The following table gives density, effective electron mass, mean nearest-neighbour distance and formation energy for 19 crystals of space group Amm2. The values were obtained with r2SCAN, as implemented in VASP 6.6.1.

| crystal | density (g/cm³) | electron mass (mₑ) | mean nearest-neighbour distance (Å) | formation energy (eV/atom) |
|---|---|---|---|---|
| Al2In4B2SbAs7 | 5.2 | 0.066 | 2.3478 | -0.175 |
| K4Ag2AsP | 3.4 | 0.403 | 2.9167 | -0.474 |
| Cd2Pb2TeSeS2 | 6.0 | 0.399 | 2.7003 | -0.543 |
| AlGaIn6S8 | 4.2 | 0.415 | 2.4762 | -0.708 |
| Mg3CdSeS3 | 3.1 | 0.231 | 2.4813 | -1.396 |
| MgCd3O4 | 5.6 | 0.184 | 2.0761 | -1.570 |
| Y5GaN6 | 5.1 | 0.321 | 2.2150 | -1.579 |
| ZnCuSn4O10 | 6.0 | 0.257 | 2.0003 | -1.623 |
| Sc5GaN6 | 4.0 | 0.523 | 2.0933 | -1.780 |
| Ca8BiAs3O2 | 3.9 | 0.285 | 2.6188 | -1.892 |
| ZrSnPb2O6 | 8.4 | 0.469 | 2.1053 | -2.186 |
| ZrHfGe2O8 | 7.0 | 0.299 | 1.9272 | -2.573 |
| KHf2AsO6 | 6.8 | 1.248 | 2.0427 | -2.843 |
| SrTi3Pb2O9 | 7.1 | 0.806 | 2.0157 | -2.882 |
| BaTi2SnO6 | 5.8 | 0.961 | 1.9897 | -2.960 |
| KHf2BiO6 | 8.3 | 1.136 | 2.1291 | -2.977 |
| BaTi2PbO6 | 7.0 | 0.841 | 2.0336 | -3.015 |
| LuHfAlO5 | 7.4 | 0.556 | 1.9768 | -3.561 |
| Zr3HfO8 | 7.2 | 0.873 | 2.0682 | -3.801 |

Among these crystals, the effective electron mass is largest for KHf2AsO6, at 1.248 mₑ, and smallest for Al2In4B2SbAs7, at 0.066 mₑ. The effective electron mass and the formation energy tend to run in opposite directions: a larger effective electron mass usually comes with a lower formation energy.

K4Ag2AsP and ZnCuSn4O10 run against this tendency. The effective electron mass is 0.403 mₑ for K4Ag2AsP and 0.257 mₑ for ZnCuSn4O10, but the formation energy of K4Ag2AsP, -0.474 eV/atom, is higher than that of ZnCuSn4O10, -1.623 eV/atom. The comparison of AlGaIn6S8 with Ca8BiAs3O2 likewise departs from the trend: with a larger effective electron mass of 0.415 mₑ against 0.285 mₑ, AlGaIn6S8 still has a higher formation energy, -0.708 eV/atom compared with -1.892 eV/atom. The mean effective electron mass is 0.929 mₑ for the 3 crystals that contain potassium and 0.468 mₑ for all others.